# Minimum direct gaps of crystals that contain indium

This table holds calculated minimum direct gaps of 13 crystals that contain indium. Method: HSE06, program: VASP. The crystal structures were relaxed beforehand with PBEsol. Mean atomic mass is fixed by the formula, so it is not a result of these calculations.

| crystal | structure | mean atomic mass (u) | minimum direct gap (eV) |
|---|---|---|---|
| InB3As4 | P-43m | 55.9 | 0.478 |
| In2AsP | Cm | 83.9 | 0.871 |
| AlIn2Sb2P | I-4m2 | 88.5 | 0.962 |
| GaIn2N3 | I-4m2 | 56.9 | 1.068 |
| AlIn3As3P | Pm | 78.4 | 1.157 |
| CuInS2 | I-42d | 60.6 | 1.220 |
| YSc2InN4 | I4/mmm | 43.7 | 1.757 |
| GaIn3Cu4O8 | P2/m | 49.8 | 1.886 |
| ScInAu2S4 | P222_1 | 85.2 | 2.175 |
| LaYIn2O6 | P3m1 | 55.3 | 2.935 |
| VInO4 | I4_1/a | 38.3 | 3.233 |
| ScAl2InN4 | Pm | 33.7 | 3.520 |
| ScInO3 | R3m | 41.6 | 3.841 |

Of all crystals here, ScInO3 has the largest minimum direct gap and InB3As4 the smallest. Crystals with a larger minimum direct gap mostly have a lower mean atomic mass. An exception: ScInAu2S4 has a larger minimum direct gap than InB3As4 (2.175 eV against 0.478 eV), while its mean atomic mass is higher (85.2 u against 55.9 u). Split by whether they contain oxygen, the crystals give mean minimum direct gap values of 2.974 eV (4 crystals) and 1.468 eV (the rest).